**Shear modulus, Poisson's ratio, volume per atom and transverse speed of sound for a set of crystals of three elements**

This table gives calculated values of the shear modulus, Poisson's ratio, volume per atom and transverse speed of sound for 13 crystals of three elements. All values come from SevenNet-0 calculations run in SevenNet.

| crystal | shear modulus (GPa) | Poisson's ratio | volume per atom (Å³) | transverse speed of sound (km/s) |
|---|---|---|---|---|
| Hf3VC4 (Pm-3m) | 146.81 | 0.2630 | 11.8 | 3.624 |
| Nb2GeO6 (P-3m1) | 79.66 | 0.2889 | 11.1 | 3.677 |
| ZrZnO3 (R3c) | 60.52 | 0.3363 | 12.1 | 3.288 |
| Co3Ni3Cu2 (P4mm) | 54.05 | 0.3509 | 11.1 | 2.457 |
| FeCoNi2 (Pmmm) | 50.97 | 0.3399 | 11.0 | 2.411 |
| Nb6CoRh (Pm-3) | 47.33 | 0.3908 | 17.0 | 2.319 |
| VWSi2 (Pmc2_1) | 45.75 | 0.3908 | 13.8 | 2.285 |
| CsMnH3 (cubic perovskite) | 31.35 | 0.2020 | 13.6 | 2.597 |
| Re2SiGe (P2_1) | 30.78 | 0.4285 | 14.5 | 1.506 |
| Al3CuPt (P3m1) | 27.36 | 0.3983 | 15.7 | 1.952 |
| ZrSiO4 (F-43m) | 19.31 | 0.4152 | 24.0 | 3.022 |
| NiRuSn8 (I-4c2) | 12.74 | 0.4086 | 23.3 | 1.269 |
| LaGdY10 (Cm) | 5.02 | 0.4335 | 33.0 | 1.006 |

The largest volume per atom in the table belongs to LaGdY10 and the smallest volume per atom to FeCoNi2. On the whole, the shear modulus falls as the volume per atom rises: where the volume per atom is larger, the shear modulus is mostly lower. One exception is Hf3VC4, whose volume per atom of 11.8 Å³ is larger than the 11.0 Å³ of FeCoNi2, whilst its shear modulus, 146.81 GPa, is higher than 50.97 GPa.